Lattice parameter a, density of states near the Fermi level and density across a set of crystals of space group P-4m2 that contain antimony

In the following table, 8 crystals of space group P-4m2 that contain antimony are compared by their lattice parameter a, density of states near the Fermi level and density. These values come from calculations with LDA in CP2K. It should be said that the mean atomic mass is taken from the formula and not from the calculations. LDA usually gives volumes slightly smaller than measured ones, and so densities that are slightly too high.

```
crystal	mean atomic mass (u)	a (Å)	DOS within 0.2 eV of the Fermi level (states/eV per atom)	density (g/cm³)
Zr2CuSb3	101.88	3.86	0.537	8.02
Ga2SbN	68.80	3.11	0.446	6.32
GaSbN2	54.87	3.32	0.421	6.30
In2SbN	91.35	3.88	0.402	6.54
AlSbP2	52.67	3.92	0.398	3.65
AlInSb2N4	55.17	3.46	0.381	5.98
AlSbAs2	74.65	4.09	0.374	4.63
In4Sb3N	104.82	4.30	0.214	6.21
```

In4Sb3N has the largest lattice parameter a in the table (4.30 Å), while the smallest lattice parameter a belongs to Ga2SbN (3.11 Å). The density of states near the Fermi level and the lattice parameter a tend to move in opposite directions, so a higher density of states near the Fermi level usually comes with a smaller lattice parameter a. An exception is Zr2CuSb3: its density of states near the Fermi level is higher than that of GaSbN2 (0.537 states/eV per atom against 0.421 states/eV per atom), yet its lattice parameter a is larger (3.86 Å against 3.32 Å). Taking only the 5 crystals that contain nitrogen, the mean lattice parameter a comes out as 3.61 Å, compared with 3.96 Å for the remaining ones.